For 7 films that contain sulfur, the ionisation energy, band gap and electron affinity were calculated with HSE06@PBE, using GPAW. The results are collected in the following table. All structures used here had first been relaxed with PBE.

\begin{tabular}{lrrrrr}
\hline
crystal & crystal structure & film & ionisation energy (eV) & band gap (eV) & electron affinity (eV) \\
\hline
CsCSN(100) & – & 8 Å, S at the surface & 6.156 & 4.98 & 1.2 \\
MgS(001) & – & 10 Å, Mg at the surface & 6.271 & 3.96 & 2.3 \\
Zn4S3O(10-10) & – & 13 Å, O at the surface & 6.428 & 2.72 & 3.7 \\
Al2SeS(100) & Pmn2\_1 & 7.5 Å & 5.699 & 2.01 & 3.7 \\
Cd3TeSeS(010) & Imm2 & 6.6 Å & 5.863 & 1.91 & 4.0 \\
Cd3Te2S(100) & I-4m2 & 6.8 Å & 5.761 & 1.86 & 3.9 \\
GeSnTeS(010) & Cm & 6.3 Å & 4.889 & 0.88 & 4.0 \\
\hline
\end{tabular}

The electron affinity and the band gap largely ran against each other: a larger electron affinity usually came with a smaller band gap. This did not hold for Cd3TeSeS(010) and Cd3Te2S(100). The electron affinity of Cd3TeSeS(010) was larger (4.0 eV against 3.9 eV), while its band gap was larger (1.91 eV against 1.86 eV). Crystals that contain tellurium, of which there were 3, had a mean electron affinity of 4.0 eV, compared with 2.7 eV for all others.